Crystals that contain platinum: computed volume per atom and density

For 16 crystals that contain platinum, the volume per atom and density were calculated with SevenNet-0 using SevenNet, and the results are collected in the following table.

\begin{tabular}{lrrr}
\hline
crystal & structure & volume per atom (Å³) & density (g/cm³) \\
\hline
Ni2Pt & P-3m1 & 12.743 & 13.57 \\
Ni2PtRu3 & Pmma & 13.361 & 12.75 \\
Cu6PtIr3 & P-6m2 & 13.503 & 14.18 \\
Fe2PdPt & I4/mmm & 13.823 & 12.41 \\
CuPt & R-3m & 14.042 & 15.29 \\
NiPt2RuSi4 & Pm & 14.143 & 9.72 \\
NiPdPt2Si2Ge2 & Pm & 15.322 & 10.25 \\
PdPtW6 & P4/mmm & 15.927 & 18.30 \\
YAlPt2P & P4/nmm & 18.583 & 9.60 \\
ZrPtSi & half-Heusler & 19.322 & 9.01 \\
ZrPtSi & P4\_2/mmc & 19.552 & 8.90 \\
NiPtAsI & P3m1 & 19.822 & 9.54 \\
ZrPtGe & half-Heusler & 19.960 & 9.95 \\
Zr6Ga2Pt & P-62m & 20.949 & 7.77 \\
PtSn4 & Ccce & 24.812 & 8.97 \\
Rb2PtC2 & P-3m1 & 26.844 & 4.83 \\
\hline
\end{tabular}

At one end of the range lies PdPtW6, with a density of 18.30 g/cm³. At the other lies Rb2PtC2, with 4.83 g/cm³. Where the density is higher, the volume per atom is mostly smaller. An exception to the tendency is found in PdPtW6 and Ni2PtRu3, where the density is higher for PdPtW6 (18.30 g/cm³ versus 12.75 g/cm³) while the volume per atom of PdPtW6 is larger (15.927 Å³ versus 13.361 Å³). Density equals mean atomic mass over volume per atom. For PdPtW6, the mean atomic mass is 175.6 u, compared with 102.6 u for Ni2PtRu3, and this difference outweighs the larger volume per atom, so PdPtW6 is denser. NiPt2RuSi4 and NiPtAsI have nearly the same density, 9.72 g/cm³ and 9.54 g/cm³, but clearly different volume per atom, 14.143 Å³ and 19.822 Å³.